Crystals that contain iron, calculated maximum atomic spin moment and Fermi velocity

This page collects calculated maximum atomic spin moment and Fermi velocity for 18 crystals that contain iron. The calculations used RPBE in SIESTA. Structure relaxation was done separately, with PBEsol.

\begin{tabular}{lrr}
\hline
crystal & max. spin moment of an atom (μB) & mean Fermi velocity (×10⁵ m/s) \\
\hline
VFe2 (CdI2 type) & 1.20 & 2.93 \\
AlFe2Cu (Pmmm) & 2.26 & 3.87 \\
MnAlFePt (F-43m) & 3.08 & 1.56 \\
Fe2PdRu (Pmmm) & 2.39 & 2.88 \\
Al2FeRu (P4/mmm) & 0.96 & 3.49 \\
MnFePdSi (F-43m) & 3.32 & 4.58 \\
FeNiPt2 (Pmmm) & 3.07 & 3.26 \\
Fe2Ni (P-3m1) & 2.51 & 3.21 \\
Fe2CoPd (Pmmm) & 2.80 & 3.04 \\
FeRh (CsCl type) & 3.18 & 3.08 \\
Ta2FeRu (P4/mmm) & 1.52 & 3.82 \\
FeCo (Cmmm) & 2.63 & 3.90 \\
MnAlFeAu (F-43m) & 3.28 & 4.79 \\
Nb2FeRu (P4/mmm) & 1.65 & 3.30 \\
V2FeRu (P4/mmm) & 1.44 & 2.31 \\
Fe2CoNi (P2/m) & 2.53 & 2.88 \\
MnFe2Si (Heusler) & 2.38 & 1.36 \\
MnAlFeCo (F-43m) & 2.51 & 0.96 \\
\hline
\end{tabular}

We see no clear pattern between maximum atomic spin moment and Fermi velocity in this set. One element moves down its group in V2FeRu 1.44 μB, Nb2FeRu 1.65 μB, Ta2FeRu 1.52 μB. The maximum atomic spin moment does not follow this in a single direction. The maximum atomic spin moment of MnAlFePt (3.08 μB) is close to that of FeNiPt2 (3.07 μB). The Fermi velocity, however, is 1.56 ×10⁵ m/s for MnAlFePt and 3.26 ×10⁵ m/s for FeNiPt2.